# The calculated formation energy and minimum direct gap of a set of crystals that contain tin

Using PBEsol in VASP, we calculated the formation energy and minimum direct gap of 7 crystals that contain tin, and the results are collected in the table below. The figure for mean atomic mass is no product of the calculations: the formula fixes it.

| crystal | structure | formation energy (eV/atom) | minimum direct gap (eV) | mean atomic mass (u) |
|---|---|---|---|---|
| Si7GeSn4 | Pm | 0.1051 | 0.2 | 62.01 |
| SnF2 | P2_12_12_1 | −2.2574 | 3.7 | 52.24 |
| Ti3SnPb2O9 | P4/mmm | −2.3729 | 1.3 | 54.71 |
| Ge4SnTe3Se2 | Cm | −0.1769 | 0.2 | 95.00 |
| Si2Ge3Sn | C222 | 0.0542 | 0.3 | 65.46 |
| Mg5SnO6 | Cm | −2.3737 | 2.1 | 28.02 |
| NaLaSn2O6 | Imm2 | −2.2155 | 2.2 | 49.53 |

Averaged over the 3 crystals that contain germanium, the minimum direct gap is 0.2 eV. For the others, it is 2.3 eV. The mean atomic mass and the minimum direct gap pull in opposite directions for most of these crystals, a higher mean atomic mass generally coming with a smaller minimum direct gap. The trend is not without exceptions. The mean atomic mass of SnF2 is higher than that of Mg5SnO6, 52.24 u compared with 28.02 u, but the minimum direct gap of SnF2 is larger: 3.7 eV against 2.1 eV.